# Electron affinity, ionisation energy and band gap in films that contain tin

This table covers 19 films that contain tin. It shows electron affinity, ionisation energy and band gap. Each value is an HSE06@PBE result from GPAW 26.7.0. The structures were relaxed beforehand with PBE, a different method.

```
crystal               crystal structure             film  electron affinity (eV)  ionisation energy (eV)  band gap (eV)
MgSnP2(110)                       I-42d            8.4 Å                   4.101                    5.90          1.802
GeSnTeS(11-20)                      R3m            4.2 Å                   3.566                    5.22          1.655
SnC(110)                    zinc blende  9.0 Å, H-capped                   2.488                    4.97          2.479
SnO2(0001)                       P3_221            6.4 Å                   6.478                    9.33          2.856
HfSnS4(110)                        Imma            5.2 Å                   4.558                    6.68          2.123
Si5Sn(11-20)                       P3m1  6.0 Å, H-capped                   3.127                    5.24          2.108
Cd2SnF6(100)                     I4/mmm            5.9 Å                   3.791                    6.66          2.867
SnPb2S3(010)                     P2_1/m            6.3 Å                   3.741                    4.66          0.914
Zr2SiSnO8(100)                    I-4m2            3.4 Å                   3.785                    7.86          4.078
Mg2Zn3SnSe3S3(10-10)               P31m           18.1 Å                   3.268                    5.20          1.931
SnPbTeS(11-20)                      R3m            4.4 Å                   3.314                    5.08          1.763
MgSn2O3(010)                     P2_1/m            8.0 Å                   2.949                    5.31          2.358
ZnSnO3(100)                        C2/m           18.9 Å                   5.320                    7.61          2.291
SnCO4(100)                          I-4            7.3 Å                   5.218                    9.40          4.178
SnSiO4(110)                    I4_1/amd            4.6 Å                   5.926                    9.16          3.230
Rb2SnF6(10-10)                    P-3m1           10.7 Å                   1.659                    9.30          7.638
SnSeS(110)                         Imma           10.8 Å                   5.131                    6.42          1.290
GeSnO4(010)                      Pmn2_1            9.3 Å                   6.482                    9.48          3.003
SnS(010)                           Pnma            8.0 Å                   3.875                    5.45          1.575
```

Look at ionisation energy and electron affinity side by side. A higher ionisation energy usually comes with a larger electron affinity. Take Rb2SnF6(10-10) and SnS(010). Rb2SnF6(10-10) has the higher ionisation energy, 9.30 eV against 5.45 eV. But its electron affinity is smaller, 1.659 eV against 3.875 eV.